The table lists the elastic constant C11, Young's modulus, elastic constant C12 and elastic constant C13 of 13 crystals that contain carbon, calculated with PBEsol in the unnamed code.

```
crystal             C11 (GPa)  Young's modulus (GPa)  C12 (GPa)  C13 (GPa)
NbMo3CN3 (P3m1)         637.5                    615        198     207.17
TaNb3CN3 (P3m1)         292.5                    155        172     197.68
ZrMo3CN3 (P3m1)         584.2                    547        174     192.24
TiMo3CN3 (P3m1)         632.4                    603        183     187.42
Ti3CN2 (P-3m1)          555.0                    500        147     166.32
MoSiC2 (R3m)            389.0                    257        157     121.99
TaSi3C4 (P3m1)          433.4                    299        115      87.41
TiIn3C3 (P6_3/mmc)      226.8                    100        135      71.09
ScGa3C3 (P6_3/mmc)      388.0                    303        105      64.72
Si4SnC5 (P3m1)          424.1                    361         99      62.58
ScIn3C3 (P6_3/mmc)      257.7                    185        113      59.47
YIn3C3 (P6_3/mmc)       262.9                    200         88      57.24
ScTl3C3 (P6_3/mmc)      192.2                    113        102      51.04
```

YIn3C3 shows the lowest elastic constant C12, 88 GPa, and NbMo3CN3 the highest, 198 GPa. Crystals with a higher elastic constant C13 mostly have a higher elastic constant C12 as well. TaNb3CN3 and TiMo3CN3 go against this tendency: TaNb3CN3 has the higher elastic constant C13 (197.68 GPa against 187.42 GPa), yet its elastic constant C12 is lower (172 GPa against 183 GPa). Along ScGa3C3 105 GPa, ScIn3C3 113 GPa, ScTl3C3 102 GPa, where only one element moves down its group, the elastic constant C12 goes up and down.